### Table of gap between filled and empty levels and defect formation energy for selenium vacancies

VASP 6.6.1 calculations with PBE gave the gap between filled and empty levels and defect formation energy of the 10 selenium vacancies tabulated below.

| crystal | crystal structure | defect | gap between filled and empty levels (eV) | defect formation energy (eV) |
|---|---|---|---|---|
| Cd5Se2S3 | R3m | Se vacancy (site 2 of 2), cell of 29 atoms | 0.92 | 2.6 |
| Zn2TeSe | P3m1 | Se vacancy (site 1 of 3), cell of 35 atoms | 0.90 | 3.1 |
| Zn2SeS | C222 | Se vacancy, +0.75% biaxial strain in the (110) plane, cell of 31 atoms | 1.62 | 3.3 |
| Mo3Se2S4 | – | Se vacancy, sheet, cell of 35 atoms | 1.04 | 2.4 |
| InBiSe3 | – | Se vacancy (next to 1 Bi and 2 In), sheet, cell of 19 atoms | 0.00 | 1.8 |
| Sc4Te3Se3 | – | Se vacancy (6-fold site), sheet, cell of 19 atoms | 0.27 | 3.9 |
| ZnCd3Se3S | R3m | Se vacancy, cell of 31 atoms | 1.42 | 2.4 |
| Hf3Se2S4 | – | Se vacancy (site 2 of 2), sheet, cell of 26 atoms | 0.00 | 3.1 |
| Zn2Hg2SeS3 | Pmm2 | Se vacancy, cell of 31 atoms | 1.04 | 1.5 |
| Bi2Se2O | – | Se vacancy (1-fold site), sheet, cell of 19 atoms | 0.17 | 1.5 |

Of the crystals, 4 contain zinc. Their mean gap between filled and empty levels is 1.25 eV, against 0.40 eV for the rest. In this table, the defect formation energy does not follow the gap between filled and empty levels in any clear way. Defect energies are for neutral defects, with atoms exchanged with the pure elements.